### Ionisation energy, surface energy, net spin moment per atom and electron affinity of films that contain oxygen

This table lists the ionisation energy, surface energy, net spin moment per atom and electron affinity of 12 films that contain oxygen, calculated with PBE in VASP.

| crystal | crystal structure | film | ionisation energy (eV) | surface energy (J/m²) | net moment per atom (μB) | electron affinity (eV) |
|---|---|---|---|---|---|---|
| GdH3O3(0001) | P6_3/m | 7.2 Å | 5.333 | 0.47 | 1.000 | 1.91 |
| Li2CrO3(001) | C2/c | 4.7 Å | 3.427 | 0.91 | 0.333 | 2.71 |
| NaTmO2(001) | I4_1/amd | 10.3 Å | 3.879 | 0.59 | 0.500 | 3.58 |
| MgCoO2(100) | Pmn2_1 | 8.2 Å | 3.784 | 0.98 | 0.750 | 3.77 |
| La2NiSnO6(010) | P2_1/c | 8.7 Å | 4.847 | 0.99 | 0.200 | 4.15 |
| MgNiO2(10-10) | R-3m | 3.5 Å | 4.875 | 1.53 | 0.500 | 4.31 |
| CrAuO2(11-20) | R-3m | 7.6 Å | 4.373 | 1.18 | 0.750 | 4.33 |
| BaFe2P2O8(100) | P-1 | 12.1 Å | 4.575 | 0.41 | 0.615 | 4.51 |
| FeSiO3(001) | C2/c | 9.9 Å | 4.966 | 1.28 | 0.800 | 4.74 |
| TiNiO3(10-11) | R-3 | 8.4 Å | 5.814 | 1.08 | 0.400 | 5.42 |
| NiWO4(001) | P2/c | 9.9 Å | 6.609 | 1.09 | 0.333 | 5.97 |
| VCrO4(110) | Cmcm | 4.6 Å | 6.664 | 0.44 | 0.500 | 6.16 |

Within the table, the net spin moment per atom is largest for GdH3O3(0001), at 1.000 μB, and smallest for La2NiSnO6(010), at 0.200 μB. In this table, the net spin moment per atom and the electron affinity show no clear relation. Separating the 4 crystals that contain nickel from the others gives mean values of the net spin moment per atom of 0.358 μB and 0.656 μB, respectively.